# Worked example: surface energy and mean nearest-neighbour distance of films that contain lithium

The surface energy and mean nearest-neighbour distance of 9 films that contain lithium appear in the table that follows. They come from calculations with PET-MAD-S 1.6, carried out in UPET.

<table>
<tr><th>crystal</th><th>crystal structure</th><th>film</th><th>surface energy (J/m²)</th><th>mean nearest-neighbour distance (Å)</th></tr>
<tr><td>LiCu3(100)</td><td>I4/mmm</td><td>3.6 Å</td><td>1.22</td><td>2.398</td></tr>
<tr><td>LiGaPd2(110)</td><td>Heusler</td><td>8.4 Å</td><td>1.15</td><td>2.546</td></tr>
<tr><td>Li2Ga4PtRh(10-10)</td><td>R-3m</td><td>3.8 Å</td><td>1.04</td><td>2.520</td></tr>
<tr><td>Li2GaPt(110)</td><td>F-43m</td><td>6.3 Å</td><td>1.00</td><td>2.522</td></tr>
<tr><td>Li2GaPd(110)</td><td>F-43m</td><td>6.4 Å</td><td>0.96</td><td>2.541</td></tr>
<tr><td>LiSiGe(11-20)</td><td>R3m</td><td>5.8 Å</td><td>0.93</td><td>2.489</td></tr>
<tr><td>LiZn(111)</td><td>Fd-3m</td><td>7.1 Å</td><td>0.68</td><td>2.552</td></tr>
<tr><td>Li2S(110)</td><td>antifluorite</td><td>8.1 Å</td><td>0.60</td><td>2.401</td></tr>
<tr><td>Li2AlCuAs2(11-20)</td><td>R3m</td><td>4.1 Å</td><td>0.56</td><td>2.457</td></tr>
</table>

Of all the crystals listed, LiCu3(100) has the highest surface energy (1.22 J/m²) and Li2AlCuAs2(11-20) the lowest (0.56 J/m²). Setting the mean nearest-neighbour distance against the surface energy, we find no consistent pattern in these crystals.